Listed below are 7 crystals of space group Cc that contain sulfur with their lattice parameter c and volume per atom. These are calculated values, obtained with MACE-MPA-0+D3(BJ) in MACE 0.3.16.

\begin{tabular}{lrr}
\hline
crystal & c (Å) & volume per atom (Å³) \\
\hline
SnSeS & 6.53 & 27.83 \\
In2S3 & 7.29 & 25.00 \\
InCuSeS & 6.94 & 22.67 \\
Zn4Se3S & 6.86 & 21.95 \\
Ga2S3 & 7.05 & 21.73 \\
Al2S3 & 6.95 & 21.19 \\
Cu2GeS3 & 6.37 & 17.84 \\
\hline
\end{tabular}

- There is no evident connection between the lattice parameter c and the volume per atom among these crystals.
- Down the group, the volume per atom becomes larger at each step, as the series Al2S3 21.19 Å³, Ga2S3 21.73 Å³, In2S3 25.00 Å³ shows.
- The volume per atom ranges from 17.84 Å³ for Cu2GeS3 to 27.83 Å³ for SnSeS.
- Averaged over the 3 crystals that contain selenium, the volume per atom is 24.15 Å³. For the remaining crystals it is 21.44 Å³.